This table holds distance to the site's neighbours, maximum atomic spin moment and change in volume per atom for 9 germanium-doped crystals, all calculated in the unnamed code at the PBEsol level.

| crystal | crystal structure | defect | mean distance to neighbours (Å) | max. spin moment of an atom (μB) | change in volume (%) |
|---|---|---|---|---|---|
| Mn3AlIr4 | Im-3m | Ge-doped, cell of 32 atoms | 2.585 | 3.40 | 0.35 |
| Ba2Mn3As2O2 | I-4m2 | Ge-doped, cell of 36 atoms | 2.471 | 3.48 | 0.02 |
| AlN | wurtzite | Ge-doped, +2.4% biaxial strain in the (0001) plane, cell of 48 atoms | 2.287 | 0.16 | 1.84 |
| NiO | R-3m | Ge-doped, cell of 64 atoms | 2.169 | 1.32 | 2.07 |
| YAlO3 | Pnma | Ge-doped, cell of 40 atoms | 2.037 | 0.29 | 2.51 |
| LaFeBi2O6 | R3 | Ge-doped, cell of 30 atoms | 1.984 | 3.67 | -3.58 |
| SrBi2O6 | P-31m | Ge-doped, cell of 27 atoms | 1.912 | 0.14 | -3.34 |
| LuAsO4 | I4_1/amd | Ge-doped, cell of 48 atoms | 1.757 | 0.13 | 0.34 |
| MgCN2 | R-3m | Ge-doped, cell of 64 atoms | 1.752 | 0.09 | 3.46 |

Distance to the site's neighbours is largest for Ge-doped Mn3AlIr4, at 2.585 Å, and smallest for Ge-doped MgCN2, at 1.752 Å. The table shows a tendency for distance to the site's neighbours to follow maximum atomic spin moment. Crystals with a larger maximum atomic spin moment mostly have a larger distance to the site's neighbours. Compare Ge-doped LaFeBi2O6 and Ge-doped AlN: maximum atomic spin moment is 3.67 μB and 0.16 μB, distance to the site's neighbours is 1.984 Å and 2.287 Å. So Ge-doped LaFeBi2O6 has the larger maximum atomic spin moment but the smaller distance to the site's neighbours.